This table covers 13 crystals that contain hafnium. Their formation energy and maximum zone-centre phonon frequency without LO shift were calculated in UPET 0.3.1 at the PET-OMat-S level.

| crystal | structure | formation energy (eV/atom) | max. phonon at Γ, no LO shift (cm⁻¹) |
|---|---|---|---|
| Hf3Ti3Al2C4 | P-3m1 | -0.80 | 631 |
| HfTaC2 | P4/mmm | -0.85 | 625 |
| Hf3MoN2 | Cc | -1.10 | 570 |
| Hf2CoPt3Si4 | C222 | -0.76 | 541 |
| Hf2MoN3 | Immm | -1.32 | 520 |
| HfTiSi3Ge | Cm | -0.51 | 412 |
| ZrHf2NiSi4 | Pm | -0.58 | 407 |
| HfNb3S8 | I-42m | -0.78 | 383 |
| ZrHfCu2Si4 | P4mm | -0.49 | 349 |
| HfSnS4 | Pc | -0.82 | 343 |
| ZrHfAl2Pd2 | P-62m | -0.76 | 308 |
| HfTiSi | half-Heusler | 0.46 | 243 |
| Hf2Cu | I4/mmm | -0.16 | 158 |

The highest maximum zone-centre phonon frequency without LO shift in the table belongs to Hf3Ti3Al2C4 (631 cm⁻¹), the lowest to Hf2Cu (158 cm⁻¹). On the whole, entries whose formation energy is higher show a lower maximum zone-centre phonon frequency without LO shift. Hf3Ti3Al2C4 runs against this trend: its formation energy is higher than that of Hf2MoN3 (-0.80 eV/atom against -1.32 eV/atom), yet its maximum zone-centre phonon frequency without LO shift, at 631 cm⁻¹, is higher than the 520 cm⁻¹ of Hf2MoN3.